**Crystals of space group Pmmm, calculated degree of spin polarisation near the Fermi level, Fermi velocity and net spin moment per atom**

The table lists degree of spin polarisation near the Fermi level, Fermi velocity and net spin moment per atom for 7 crystals of space group Pmmm, calculated with revTPSS in VASP. Structural relaxation used a different method, PBEsol. Mean atomic masses are fixed by the formulas and need no calculation.

```
crystal,degree of spin polarisation (%),mean Fermi velocity (×10⁵ m/s),mean atomic mass (u),net moment per atom (μB)
MnFeCoNi,30,2.8,57.10,1.165
FeCoNiPd,45,4.1,69.97,1.411
Ni3Pd,78,2.4,70.62,0.590
FeCoNiPt,35,4.4,92.14,1.415
Ni3Au,73,2.3,93.26,0.448
FeCoAuPd,61,3.4,104.54,1.325
Co2PdPt,64,3.5,104.84,1.135
```

Crystals with a higher degree of spin polarisation near the Fermi level mostly have a smaller net spin moment per atom. FeCoNiPd and MnFeCoNi break the pattern. The degree of spin polarisation near the Fermi level of FeCoNiPd is higher (45 % against 30 %), but its net spin moment per atom is larger (1.411 μB against 1.165 μB). The 4 crystals that contain iron have a mean degree of spin polarisation near the Fermi level of 43 %. The others average 72 %. Degree of spin polarisation near the Fermi level ranges from 30 % for MnFeCoNi to 78 % for Ni3Pd.